Iodine-doped crystals: substitution energy, change in volume per atom and distance to the site's neighbours

We run UPET with PET-MAD-S 1.6+D3(BJ) on 9 iodine-doped crystals and report their calculated substitution energy, change in volume per atom and distance to the site's neighbours in the table.

```
crystal     crystal structure                                                               defect  substitution energy (eV)  change in volume (%)  mean distance to neighbours (Å)
BiSBr                    Pnma                                            I-doped, cell of 24 atoms                     0.684                 4.119                             3.08
Sn3Se4S2                   Cm                                            I-doped, cell of 27 atoms                    -0.062                 3.836                             3.04
HfS2                CdI2 type  I-doped, +1.6% biaxial strain in the (0001) plane, cell of 27 atoms                     0.625                 2.887                             2.95
AgCl                rock salt                                            I-doped, cell of 32 atoms                     0.509                 2.156                             2.90
Sb2Se3                   Pnma                                            I-doped, cell of 40 atoms                    -0.087                 1.563                             3.17
BiSb3Te5Se                R3m                                            I-doped, cell of 40 atoms                     0.302                 1.411                             3.22
ZnSe                    I-4m2     I-doped, −1% biaxial strain in the (001) plane, cell of 32 atoms                     0.778                 1.404                             2.75
Ga2TeSe                   R3m    I-doped, −1% biaxial strain in the (0001) plane, cell of 28 atoms                     0.397                 0.528                             2.77
WMoTeS3                  P3m1                                            I-doped, cell of 24 atoms                     0.857                -0.017                             2.73
```

A higher substitution energy tends to go with a smaller distance to the site's neighbours in this set. An exception is I-doped BiSBr, whose substitution energy of 0.684 eV is higher than that of I-doped Ga2TeSe (0.397 eV), while its distance to the site's neighbours, 3.08 Å, is larger than that of I-doped Ga2TeSe, 2.77 Å. For the 5 crystals that contain selenium, the mean substitution energy is 0.266 eV, while the remaining crystals average 0.669 eV. The defects are neutral, and their energies refer to atoms exchanged with the pure elements.